**Shear modulus, minimum optical phonon frequency and bulk modulus of crystals of 5 elements**

Here are shear modulus, minimum optical phonon frequency and bulk modulus for 15 crystals of 5 elements. Every value was calculated with MACE-MPA-0, using MACE.

| crystal | structure | shear modulus (GPa) | min. optical phonon at Γ (cm⁻¹) | bulk modulus (GPa) |
|---|---|---|---|---|
| YNbSiGeO8 | I-4m2 | 74.08 | 114.14 | 192.17 |
| NaLiLa2Sn4O12 | Pm | 72.50 | 95.74 | 129.00 |
| YTaNbInO8 | P2 | 46.18 | 91.28 | 137.81 |
| Cu4SiGeSn2O12 | R3 | 55.50 | 85.83 | 186.20 |
| Ti2MnAl2FePt2 | P-4m2 | 60.51 | 78.08 | 168.19 |
| CoNiPd2Si2Sn2 | Pm | 28.74 | 71.23 | 103.59 |
| ZrHfSiGeS8 | I-4 | 32.46 | 70.18 | 91.59 |
| Al12BiSb4AsP6 | Cm | 28.87 | 64.34 | 70.30 |
| YSc3Ga3In2P9 | P31m | 35.94 | 61.44 | 89.91 |
| AlGaCu2Te2Se2 | C2 | 22.73 | 54.44 | 51.07 |
| CdCu2GeSe2S2 | C2 | 21.78 | 53.91 | 58.85 |
| Na2SnBiAsS6 | P3 | 9.78 | 52.36 | 26.70 |
| La3Y3TaNbS14 | P1 | 22.70 | 36.44 | 54.50 |
| AlGa2InBi2As2 | Pm | 18.53 | 33.94 | 44.15 |
| Zn3HgTe2SeS | P3m1 | 15.13 | 23.20 | 42.67 |

For Zn3HgTe2SeS the minimum optical phonon frequency is 23.20 cm⁻¹, the lowest in the set, whereas YNbSiGeO8 reaches 114.14 cm⁻¹, the highest. In general, a higher minimum optical phonon frequency comes with a higher bulk modulus in this table. NaLiLa2Sn4O12 goes against this: its minimum optical phonon frequency is higher than that of Cu4SiGeSn2O12 (95.74 cm⁻¹ against 85.83 cm⁻¹), yet its bulk modulus is lower, 129.00 GPa against 186.20 GPa. There is also a mismatch between Na2SnBiAsS6 and AlGa2InBi2As2. With 52.36 cm⁻¹, Na2SnBiAsS6 has a higher minimum optical phonon frequency than AlGa2InBi2As2 at 33.94 cm⁻¹, and still the bulk modulus of Na2SnBiAsS6, 26.70 GPa, is lower than the 44.15 GPa found for AlGa2InBi2As2. Splitting the table, the 4 crystals that contain oxygen average 96.75 cm⁻¹ in minimum optical phonon frequency, and the others 54.51 cm⁻¹.